**Results for crystals of three elements: density and mean nearest-neighbour distance**

For 10 crystals of three elements, the density and mean nearest-neighbour distance were calculated with r2SCAN, using VASP 6.6.1, and are collected in the table below. Unlike the other columns, the mean atomic mass comes from the formula alone and was not calculated.

| crystal | structure | density (g/cm³) | mean nearest-neighbour distance (Å) | mean atomic mass (u) |
|---|---|---|---|---|
| Hf4WSi5 | R-3m | 9.4 | 2.62 | 104 |
| SiBi12O20 | I23 | 9.1 | 2.04 | 87 |
| Ta2WSi6 | C222 | 9.4 | 2.55 | 79 |
| TaVSi2 | Pmmm | 8.4 | 2.54 | 72 |
| HfTiSi2 | P2_1/c | 7.4 | 2.51 | 71 |
| Ga2HgS4 | Aem2 | 4.9 | 2.30 | 67 |
| SrSeS | Cmmm | 3.8 | 2.56 | 66 |
| MgCr2S4 | spinel | 3.2 | 2.42 | 37 |
| Li3NbS4 | P-43m | 1.8 | 2.38 | 30 |
| ScTiO3 | cubic perovskite | 4.2 | 2.07 | 28 |

There is a general trend in the table. When the density is higher, the mean atomic mass is in most cases higher as well. Not every pair follows the tendency. ScTiO3 has the higher density (4.2 g/cm³, compared with 3.2 g/cm³ for MgCr2S4), yet its mean atomic mass is lower (28 u, compared with 37 u). Density is mean atomic mass over volume per atom. The mean atomic mass of MgCr2S4 is higher than that of ScTiO3, but its volume per atom of 18.79 Å³, against 11.12 Å³, is large enough to make MgCr2S4 the less dense crystal. If we take only the 5 crystals that contain silicon, the mean density is 8.7 g/cm³. The crystals outside this group give a mean of 3.6 g/cm³.